## Computed maximum atomic spin moment and band gap, single layers

For each of 9 single layers, the maximum atomic spin moment and band gap were calculated with WC using GPAW and are given in the table below. Before these calculations, all structures had been relaxed with PBEsol.

```
crystal	max. spin moment of an atom (μB)	band gap (eV)
NiO	0.8	0.000
NiPS3	1.1	0.000
ZrVTe2Se2	1.3	0.000
MnPS3	4.0	0.000
CrBrO	2.7	0.546
CrI3	2.8	1.317
MnCdBr3Cl	4.4	1.868
MnCdBr2Cl2	4.4	1.982
MnCdBrCl3	4.4	2.033
```

Sorting by band gap shows a tendency: a larger band gap is usually paired with a larger maximum atomic spin moment. The tendency does not hold for CrBrO and MnPS3. Although CrBrO has the larger band gap, 0.546 eV against 0.000 eV, its maximum atomic spin moment of 2.7 μB is smaller than the 4.0 μB of MnPS3. The 3 crystals that contain cadmium have a mean band gap of 1.961 eV. The others average 0.310 eV.